## Computed formation energy and mean nearest-neighbour distance: crystals that contain niobium

Using VASP with PBE+D3(BJ), we computed formation energy and mean nearest-neighbour distance for 14 crystals that contain niobium. The values follow. Unlike the other columns, the mean atomic mass follows from the formula alone.

| crystal | structure | mean atomic mass (u) | formation energy (eV/atom) | mean nearest-neighbour distance (Å) |
|---|---|---|---|---|
| Nb2O5 | P2_1/m | 38 | −2.6345 | 1.8441 |
| NbCoS4 | P-6m2 | 47 | −0.7240 | 2.3488 |
| NbMoS4 | Pmma | 53 | −1.0762 | 2.4167 |
| Nb2TeSeS2 | R3m | 76 | −0.9011 | 2.5391 |
| TaNbBr2N2 | P3m1 | 77 | −0.5586 | 2.2546 |
| TiNbW2Se4S4 | P-6m2 | 79 | −0.8908 | 2.4907 |
| Nb4Se7S | Pm | 80 | −0.8873 | 2.5568 |
| NbSe2 | P6_3/mmc | 84 | −0.8617 | 2.5941 |
| Ta3NbSe4S4 | P3m1 | 90 | −0.9777 | 2.5200 |
| TaNbW2Se4S4 | Pm | 90 | −0.8653 | 2.4652 |
| HfNbSe4 | P2/m | 98 | −1.0473 | 2.6170 |
| NbW2MoSe8 | Imm2 | 99 | −0.6537 | 2.5420 |
| NbMoTe2Se2 | P3m1 | 100 | −0.5360 | 2.6271 |
| Hf3Nb2Te10 | P-3m1 | 133 | −0.6357 | 2.8354 |

Of all entries, Hf3Nb2Te10 has the largest mean nearest-neighbour distance, at 2.8354 Å, and Nb2O5 the smallest, at 1.8441 Å. Broadly, a crystal with a higher mean atomic mass also has a larger mean nearest-neighbour distance. One case against the tendency is TaNbW2Se4S4 versus Nb2TeSeS2: mean atomic mass 90 u against 76 u, but mean nearest-neighbour distance 2.4652 Å against 2.5391 Å, so the mean nearest-neighbour distance of TaNbW2Se4S4 is smaller.